For 9 point defects in crystals that contain indium, the change in volume per atom and substitution energy were calculated with r2SCAN in VASP, and the results are collected in the following table.

| crystal | crystal structure | defect | change in volume (%) | substitution energy (eV) |
|---|---|---|---|---|
| GaIn3N4 | P3m1 | O-doped, cell of 32 atoms | 0.74 | -2.264 |
| GaIn3As4 | R3m | Al-doped, cell of 32 atoms | 0.09 | -0.364 |
| InSb | zinc blende | Ca-doped, cell of 32 atoms | 1.32 | -0.294 |
| In2SbAs | R3m | Te-doped, cell of 28 atoms | 1.21 | -0.030 |
| AlInSbAs | R3m | Ga-doped, cell of 28 atoms | -0.11 | 0.150 |
| In2Pt | antifluorite | Au-doped, cell of 24 atoms | 0.87 | 0.801 |
| Al6InSb7 | R3m | Hg-doped, cell of 56 atoms | -0.24 | 0.903 |
| Ga2InAs3 | P3m1 | C-doped, cell of 36 atoms | -3.16 | 2.442 |
| Zr2InN | P6_3/mmc | Mo-doped, cell of 32 atoms | -1.34 | 2.445 |

Of all entries, the change in volume per atom of Ca-doped InSb is the largest, with 1.32 %. The change in volume per atom of C-doped Ga2InAs3 is the smallest, with -3.16 %. The substitution energy and the change in volume per atom are broadly related in the opposite sense, a higher substitution energy usually going with a smaller change in volume per atom. The tendency does not hold for Ca-doped InSb and O-doped GaIn3N4. Here Ca-doped InSb has the higher substitution energy (-0.294 eV, against -2.264 eV for O-doped GaIn3N4), but its change in volume per atom, 1.32 %, is larger than the 0.74 % found for O-doped GaIn3N4. A nearly equal substitution energy is found for C-doped Ga2InAs3 (2.442 eV) and Mo-doped Zr2InN (2.445 eV), whereas the change in volume per atom is -3.16 % for the former and -1.34 % for the latter. The defect energies refer to neutral defects, with atoms exchanged with the pure elements.